Table: ionisation energy, minimum direct gap and electron affinity for films with (110) faces

The table lists ionisation energy, minimum direct gap and electron affinity for 10 films with (110) faces, calculated with PBEsol in Quantum ESPRESSO 7.5.

```
crystal         crystal structure                     film  ionisation energy (eV)  minimum direct gap (eV)  electron affinity (eV)
ZrTiO4(110)                Pmc2_1                    3.6 Å                     7.4                    3.784                     3.7
TaBiO4(110)              I4_1/amd                    7.9 Å                     7.4                    3.087                     4.4
Cu2Ag3Cl5(110)                  –  10 Å, Cu at the surface                     5.9                    0.576                     5.3
In2AsP(110)                 I-42d                    4.2 Å                     5.2                    1.697                     3.6
GaCuSe2(110)                I-42d                    7.9 Å                     5.1                    1.124                     4.0
InSb(110)             zinc blende                   11.6 Å                     4.5                    0.610                     4.0
SiGe(110)             zinc blende         11.8 Å, H-capped                     4.4                    0.881                     3.6
Rb4HCl3(110)               P4/mmm                   16.2 Å                     3.9                    3.166                     0.9
Ca3BN3(110)                P4/mmm                   10.0 Å                     2.8                    0.770                     2.1
CaH2(110)                fluorite                   17.1 Å                     2.7                    0.231                     2.4
```

Of all entries, Rb4HCl3(110) shows the smallest electron affinity, 0.9 eV, and Cu2Ag3Cl5(110) the largest electron affinity, 5.3 eV. Across the table, electron affinities and ionisation energies mostly rise together. Exceptions exist, among them InSb(110) and In2AsP(110). The electron affinity of InSb(110) is larger (4.0 eV versus 3.6 eV), while its ionisation energy is lower (4.5 eV versus 5.2 eV). A further exception involves CaH2(110) and Rb4HCl3(110). Of the two, CaH2(110) has the larger electron affinity (2.4 eV versus 0.9 eV) and yet the lower ionisation energy (2.7 eV versus 3.9 eV).